## Maximum atomic spin moment, distance to the site's neighbours, change in volume per atom and maximum gap near the Fermi level for nickel-doped crystals

The data set covers 7 nickel-doped crystals. For each crystal it gives maximum atomic spin moment, distance to the site's neighbours, change in volume per atom and maximum gap near the Fermi level, calculated with r2SCAN using the unnamed code.

| crystal | crystal structure | defect | max. spin moment of an atom (μB) | mean distance to neighbours (Å) | change in volume (%) | max. gap near the Fermi level (eV) |
|---|---|---|---|---|---|---|
| GaN | wurtzite | Ni-doped, cell of 36 atoms | 1.8 | 1.9445 | −0.16 | 1.1 |
| LiNbO3 | R3c | Ni-doped, cell of 40 atoms | 1.5 | 2.0843 | 0.29 | 2.3 |
| PbS | rock salt | Ni-doped, cell of 32 atoms | 1.4 | 2.9282 | −0.59 | 0.4 |
| SnS | Pnma | Ni-doped, cell of 32 atoms | 1.3 | 2.2179 | −0.75 | 0.5 |
| SiC | P3m1 | Ni-doped, cell of 70 atoms | 1.0 | 1.9529 | 0.23 | 0.8 |
| CuPN2 | I-42d | Ni-doped, cell of 64 atoms | 0.9 | 2.0752 | −0.08 | 1.3 |
| ZnAlInO4 | Imma | Ni-doped, cell of 28 atoms | 0.8 | 1.9709 | −3.59 | 0.6 |

Crystals with a larger change in volume per atom mostly have a larger maximum gap near the Fermi level as well. Compare Ni-doped PbS with Ni-doped ZnAlInO4. The change in volume per atom of Ni-doped PbS, −0.59 %, is larger than the −3.59 % of Ni-doped ZnAlInO4. The maximum gap near the Fermi level of Ni-doped PbS, 0.4 eV, is smaller than the 0.6 eV of Ni-doped ZnAlInO4. This goes against the tendency. The maximum gap near the Fermi level ranges from 0.4 eV for Ni-doped PbS to 2.3 eV for Ni-doped LiNbO3.